**Bulk modulus, Debye temperature and volume per atom in crystals that contain aluminium, computed values**

Using the unnamed code with PBEsol, bulk modulus, Debye temperature and volume per atom were calculated for 16 crystals that contain aluminium. The table gives the results.

| crystal | bulk modulus (GPa) | elastic Debye temperature (K) | volume per atom (Å³) |
|---|---|---|---|
| K2AlInTe4 (I-42m) | 20 | 167.81 | 32.262 |
| NaLiAl2Se4 (C222_1) | 27 | 186.78 | 25.144 |
| Zn2AlAgS3O (Cm) | 82 | 317.73 | 17.718 |
| Al2PtRh (C2/m) | 188 | 358.20 | 14.244 |
| TiAl2Pt (Heusler) | 153 | 361.14 | 14.754 |
| Y3AlN4 (Pm) | 130 | 396.68 | 15.357 |
| Ti4Al3CoCu8 (P4/mmm) | 144 | 414.60 | 13.114 |
| AlCuRu2 (Pmm2) | 228 | 416.90 | 13.118 |
| Al3Rh5 (Cmmm) | 223 | 428.34 | 13.404 |
| Al2GaB2As5 (Imm2) | 90 | 431.60 | 18.771 |
| AlIn2Fe3Co6 (Immm) | 193 | 436.95 | 12.209 |
| Al2InFe3Co6 (Immm) | 202 | 497.77 | 11.679 |
| Al7AsP6 (Cm) | 85 | 503.82 | 20.782 |
| AlGa2In2N5 (I-4m2) | 167 | 517.47 | 12.690 |
| AlRu2Si (P4/mmm) | 249 | 557.58 | 12.655 |
| TiAlC2 (P4/mmm) | 226 | 811.95 | 9.825 |

At 811.95 K, the Debye temperature of TiAlC2 is the highest in the set, while K2AlInTe4 sits at the bottom with 167.81 K. A larger volume per atom tends to come with a lower Debye temperature in this set. Al7AsP6 and Ti4Al3CoCu8 go against this: Al7AsP6 has the larger volume per atom (20.782 Å³ against 13.114 Å³), yet its Debye temperature is higher, 503.82 K against 414.60 K. A further exception: Al2GaB2As5 has the larger volume per atom (18.771 Å³ against 14.244 Å³ for Al2PtRh), but its Debye temperature (431.60 K) is higher than the 358.20 K of Al2PtRh.